Calculated lattice parameter c and volume per atom of crystals of space group Pbam that contain indium

This table gives lattice parameter c and volume per atom for 8 crystals of space group Pbam that contain indium. The values are not measured. They were calculated with PBE, using VASP 6.6.1. The column with the mean atomic mass was not calculated. It is obtained from the formula of each crystal.

| crystal | c (Å) | volume per atom (Å³) | mean atomic mass (u) |
|---|---|---|---|
| Ho2Lu3In4Ni2 | 3.59 | 22.7 | 130 |
| Tm5Mn2In4 | 3.56 | 23.6 | 129 |
| Dy5In4Co2 | 3.60 | 23.3 | 126 |
| Tb5In4Ni2 | 3.61 | 23.7 | 125 |
| Pr5In4Co2 | 3.75 | 26.0 | 117 |
| Tb5Zn2In2Fe2 | 3.66 | 22.6 | 115 |
| La5In2Ni2Ag2 | 3.75 | 26.0 | 114 |
| Sc5In4Fe2 | 3.41 | 20.2 | 72 |

As a rule of thumb for this table, the larger the lattice parameter c, the larger the volume per atom. Not every pair of crystals follows it. Tb5Zn2In2Fe2 and Tm5Mn2In4 do not follow this tendency. Tb5Zn2In2Fe2 has the larger lattice parameter c (3.66 Å against 3.56 Å), but its volume per atom is smaller (22.6 Å³ against 23.6 Å³).